# Formation energy and band gap of crystals that contain calcium

The table below lists formation energy and band gap for 10 crystals that contain calcium, all calculated with PBEsol in the unnamed plane-wave code.

| crystal | formation energy (eV/atom) | band gap (eV) |
|---|---|---|
| CaCdBiF (P4/nmm) | −1.610 | 0.2 |
| SrCa2Ga3Ge3H3 (R3) | −0.502 | 0.3 |
| CaZn5O6 (P3m1) | −1.655 | 0.8 |
| CaCuSe2 (P4/mmm) | −0.892 | 0.0 |
| BaCaPb4 (Pnma) | −0.420 | 0.0 |
| CaTiO3 (R3c) | −3.245 | 2.8 |
| Ca4Zr3HfS12 (Pm) | −1.821 | 0.4 |
| Ba2SrCaNb2O9 (P-3m1) | −2.922 | 3.0 |
| Ca2AlAgS4 (I-42m) | −1.318 | 1.9 |
| CaCdSi2O6 (C2/c) | −2.615 | 3.5 |

Crystals with a higher formation energy mostly have a smaller band gap, though not in every case. Ca2AlAgS4 goes against this: its formation energy is higher than that of Ca4Zr3HfS12 (−1.318 eV/atom against −1.821 eV/atom), yet its band gap is larger, 1.9 eV against 0.4 eV. With PBEsol, calculated band gaps usually come out below the measured ones.